## Crystals of space group I-42m: computed minimum direct gaps

The table below covers 13 crystals of space group I-42m. Its columns give the minimum direct gaps. None of these values was measured. They come from LDA calculations in SIESTA. The geometry of each crystal was relaxed earlier, using PBEsol. No calculation is behind the mean atomic mass. You can read it off the formula.

```
crystal,mean atomic mass (u),minimum direct gap (eV)
CaLi2SiO4,18.3,5.9
CaLi2GeO4,23.8,4.4
Zr3HfO8,48.3,4.0
SrCaZr2O6,40.6,3.7
Al2GaBN4,23.8,3.0
SrCaTi2O6,31.9,2.2
CaLi2PbO4,40.6,1.7
Zr3HfS8,59.1,0.9
GeSn3O8,46.4,0.9
Zr3HfSe8,90.3,0.6
CdCu2SiTe4,97.2,0.4
Cu10Hg2Sb4S13,66.9,0.3
SrCaPb2O6,63.8,0.3
```

In the series Zr3HfO8 4.0 eV, Zr3HfS8 0.9 eV, Zr3HfSe8 0.6 eV, one element moves down its group. The minimum direct gap goes down every time. Crystals with a larger minimum direct gap tend to have a lower mean atomic mass.

The tendency does not always hold. For Zr3HfO8 the minimum direct gap is 4.0 eV, for SrCaTi2O6 it is 2.2 eV. The mean atomic mass of Zr3HfO8 is 48.3 u, which is higher than the 31.9 u of SrCaTi2O6. Zr3HfSe8 against SrCaPb2O6 breaks the tendency too. The minimum direct gap is 0.6 eV for Zr3HfSe8 and 0.3 eV for SrCaPb2O6, so Zr3HfSe8 has the larger minimum direct gap. Even so, Zr3HfSe8 has the higher mean atomic mass, with 90.3 u against 63.8 u. Among the crystals that contain lithium, 3 in all, the mean minimum direct gap is 4.0 eV. Among the others it is 1.6 eV.